### Computed density, volume per atom and formation energy for crystals of space group P3m1

I calculated the density, volume per atom and formation energy of 12 crystals of space group P3m1 with PBEsol, running VASP, and set out the values in the table below.

| crystal | density (g/cm³) | volume per atom (Å³) | formation energy (eV/atom) |
|---|---|---|---|
| HfV5CN5 | 7.89 | 9.0 | −1.15 |
| ZrSi4C5 | 3.83 | 11.4 | −0.11 |
| Al3Cu4Ag3 | 7.70 | 14.2 | −0.02 |
| In5Ag9 | 9.33 | 19.6 | 0.07 |
| Si3Ge5 | 4.30 | 21.6 | 0.02 |
| Cu5AuBr6 | 6.07 | 22.7 | −0.26 |
| Ga2InAs2P | 5.11 | 23.6 | −0.24 |
| Zn2Cd4Te3Se3 | 5.70 | 29.1 | −0.45 |
| Cd4Hg2Te3Se3 | 6.49 | 31.4 | −0.35 |
| Cd3Te2Se | 5.78 | 32.2 | −0.42 |
| GeSn5 | 5.62 | 32.8 | 0.03 |
| AlIn3Bi4 | 6.89 | 36.4 | 0.09 |

Of the crystals in the table, AlIn3Bi4 has the highest formation energy, 0.09 eV/atom, and HfV5CN5 the lowest, −1.15 eV/atom. The volume per atom gives little indication of the formation energy here. The two do not appear to be related in any clear way.